### Reading a table of point defects in crystals that contain chromium: density of states near the Fermi level, distance to the site's neighbours and change in volume per atom

Consider the following 10 point defects in crystals that contain chromium. Their density of states near the Fermi level, distance to the site's neighbours and change in volume per atom were calculated using the unnamed plane-wave code at the r2SCAN+rVV10 level, and the results are given in the table.

```
crystal  crystal structure                      defect  DOS within 0.4 eV of the Fermi level (states/eV per atom)  mean distance to neighbours (Å)  change in volume (%)
ThCr2B6               Immm                     5.56% F                                                      0.427                           2.0887                  2.77
Cr2WP3               P-6m2  Nb-doped, cell of 24 atoms                                                      0.500                           2.4321                  2.65
TiCr2          cubic Laves  Mn-doped, cell of 24 atoms                                                      0.578                           2.3940                 -0.41
Cr3Ge                Pm-3n                     16.7% V                                                      0.645                           2.6542                  1.76
Cr3Si                Pm-3n  As-doped, cell of 32 atoms                                                      0.657                           2.5239                  0.48
CrIr3           Cu3Au type  Mo-doped, cell of 32 atoms                                                      0.680                           2.6976                  0.69
Cr23C6               Fm-3m   V-doped, cell of 29 atoms                                                      0.778                           2.5529                  0.46
NbCr2          cubic Laves  Ti-doped, cell of 24 atoms                                                      0.815                           2.5166                  1.41
CrRh3           Cu3Au type  Fe-doped, cell of 32 atoms                                                      0.971                           2.6718                 -0.32
Cr3Rh                Pm-3n  Cu-doped, cell of 32 atoms                                                      1.275                           2.4973                 -0.79
```

The change in volume per atom is largest for ThCr2B6 with 5.56% F (2.77 %) and smallest for Cu-doped Cr3Rh (-0.79 %). The change in volume per atom and the density of states near the Fermi level broadly move in opposite directions: the crystals with a larger change in volume per atom are, for the most part, those with a lower density of states near the Fermi level. Compare Ti-doped NbCr2 with Mn-doped TiCr2: Ti-doped NbCr2 has the larger change in volume per atom, 1.41 % as against -0.41 %, and yet its density of states near the Fermi level (0.815 states/eV per atom) is higher than that of Mn-doped TiCr2 (0.578 states/eV per atom).